The minimum optical phonon frequency, density and volume per atom given here for 10 crystals that contain yttrium are calculated values, obtained with PET-OMAD-S+D3(BJ) in UPET. The mean atomic mass is not a result of the calculations but follows from the chemical formula.

| crystal | min. optical phonon at Γ (cm⁻¹) | mean atomic mass (u) | density (g/cm³) | volume per atom (Å³) |
|---|---|---|---|---|
| YSc2Al3N6 (Amm2) | -189.85 | 28.65 | 4.6 | 10.263 |
| YSc2Al2N5 (Cm) | 73.27 | 30.28 | 4.8 | 10.498 |
| Y2Sc4GaN7 (I4mm) | -154.49 | 37.53 | 5.3 | 11.691 |
| Y2Sc3GaN6 (C2/m) | -30.95 | 38.87 | 5.5 | 11.670 |
| YSc3InN5 (Cm) | 136.16 | 40.86 | 5.8 | 11.770 |
| YScGaN3 (P3m1) | 107.11 | 40.93 | 6.0 | 11.298 |
| YGa5N6 (P3m1) | -31.55 | 43.46 | 5.9 | 12.139 |
| Y2ScGaN4 (Cm) | 94.67 | 43.56 | 5.9 | 12.208 |
| LaYO3 (P3m1) | 144.76 | 55.16 | 6.3 | 14.533 |
| YHSe (P-6m2) | 207.74 | 56.30 | 6.1 | 15.387 |

In most cases, the minimum optical phonon frequency is higher where the density is higher. An exception is formed by YGa5N6 and YSc2Al2N5: YGa5N6 has the higher density (5.9 g/cm³ against 4.8 g/cm³), yet its minimum optical phonon frequency is lower (-31.55 cm⁻¹ against 73.27 cm⁻¹). Values of minimum optical phonon frequency extend from -189.85 cm⁻¹, calculated for YSc2Al3N6, up to 207.74 cm⁻¹, calculated for YHSe. By convention, imaginary phonon frequencies are given as negative numbers in the table. A structure with such frequencies is not stable in the form considered.